**How crystals that contain molybdenum differ in mean nearest-neighbour distance and formation energy**

Here are 11 crystals that contain molybdenum, with their mean nearest-neighbour distance and formation energy as calculated with PBE+D3(BJ) using VASP 6.6.1.

| crystal | structure | mean nearest-neighbour distance (Å) | formation energy (eV/atom) |
|---|---|---|---|
| Pt2Mo2Te3Se5 | P3m1 | 2.592 | -0.22 |
| WMoSn2S8 | Pmm2 | 2.436 | -0.43 |
| ZrMoTe2Se2 | Pm | 2.652 | -0.62 |
| Mo2Se3S | P-3m1 | 2.486 | -0.75 |
| Mo2TeS3 | P-6m2 | 2.484 | -0.77 |
| WMoSeS3 | P3m1 | 2.425 | -0.89 |
| W2MoSeS5 | Cm | 2.417 | -0.91 |
| Nb3MoSe4S4 | P3m1 | 2.503 | -0.95 |
| WMo4S10 | Cm | 2.399 | -1.00 |
| NbMo3S8 | P-6m2 | 2.415 | -1.04 |
| TiMo3S8 | Imm2 | 2.396 | -1.04 |

Split the table in two. The 3 crystals that contain tellurium average -0.54 eV/atom in formation energy, the remainder -0.88 eV/atom. Where the mean nearest-neighbour distance is larger, the formation energy is mostly higher too. Not every pair fits. With a mean nearest-neighbour distance of 2.503 Å, Nb3MoSe4S4 is ahead of WMoSn2S8 at 2.436 Å, but its formation energy of -0.95 eV/atom is lower than the -0.43 eV/atom of WMoSn2S8.